Crystals of space group Pmmm compared by lattice parameter b and mean nearest-neighbour distance

For 11 crystals of space group Pmmm, the lattice parameter b and mean nearest-neighbour distance were calculated with optB88-vdW, using VASP 6.6.1. The results are collected in the table that follows. The mean atomic mass is included for reference. It depends only on the formula and not on any calculation.

```
crystal      b (Å)  mean atomic mass (u)  mean nearest-neighbour distance (Å)
ZnSnB4      3.9301                  37.9                                 2.06
Cu3TeC      3.8377                  66.0                                 2.13
Cu3SiTe     4.5525                  69.3                                 2.42
Cu3GeTe     4.8260                  78.2                                 2.47
Al4CoNi2Cu  5.7709                  43.5                                 2.49
Al4CoNi2Ir  5.8071                  59.6                                 2.50
Ti2SiGe     3.7637                  49.1                                 2.63
CoNiPt2     3.6736                 126.9                                 2.65
AlCuAgPt    3.8890                  98.4                                 2.66
ZrTaSiGe    4.9207                  93.2                                 2.68
TaVW2       4.4772                 149.9                                 2.74
```

The spread in lattice parameter b is bounded by CoNiPt2, at 3.6736 Å, and Al4CoNi2Ir, at 5.8071 Å. The lattice parameter b does not appear to follow the mean atomic mass in any recognisable way here. Separating out the 3 crystals that contain aluminium gives an average lattice parameter b of 5.1557 Å for this group and 4.2477 Å for all others. Not every crystal in this list is known to be obtainable, and calculations of this sort cannot decide the question. A few exist only on paper.